What follows is a table of 13 point defects in crystals that contain silver. For each, the distance to the site's neighbours and substitution energy come from calculations with PBE, carried out in the unnamed plane-wave code.

```
crystal	crystal structure	defect	mean distance to neighbours (Å)	substitution energy (eV)
CuAg11Sn4	Fmm2	As-doped, cell of 32 atoms	2.978	0.40
InAg3O2	R-3m	Mg-doped, cell of 24 atoms	1.891	-1.67
Ag2S	Cmcm	I-doped, cell of 24 atoms	2.999	1.04
In3Ag5	P-3m1	Zn-doped, cell of 32 atoms	2.974	-0.06
InAgSe2	I-42d	Pb-doped, cell of 32 atoms	2.963	0.46
Li3Ag3Sn2	Pmm2	Sb-doped, cell of 32 atoms	2.975	-0.18
AlAg6Bi	Pmm2	Si-doped, cell of 32 atoms	2.955	0.95
AgAu7	Fm-3m	Pd-doped, cell of 32 atoms	2.912	-0.28
AgSe	zinc blende	Li-doped, cell of 32 atoms	2.579	-1.31
Ag3Br2Cl	P-3m1	Mg-doped, cell of 24 atoms	2.672	-1.67
Zn3Ag3Sn2	Pmm2	Bi-doped, cell of 32 atoms	3.194	0.17
CeZnAgAs2	P3m1	Al-doped, cell of 30 atoms	2.588	0.28
CaCoAgAs2	I-4m2	Pd-doped, cell of 30 atoms	2.732	-1.28
```

- Crystals with a larger distance to the site's neighbours tend to have a higher substitution energy as well.
- The tendency does not hold everywhere. Compared with Si-doped AlAg6Bi, Bi-doped Zn3Ag3Sn2 has a larger distance to the site's neighbours (3.194 Å against 2.955 Å) but a lower substitution energy (0.17 eV against 0.95 eV).
- Of the crystals in the table, 3 contain tin. Their mean distance to the site's neighbours is 3.049 Å, against 2.727 Å for the others.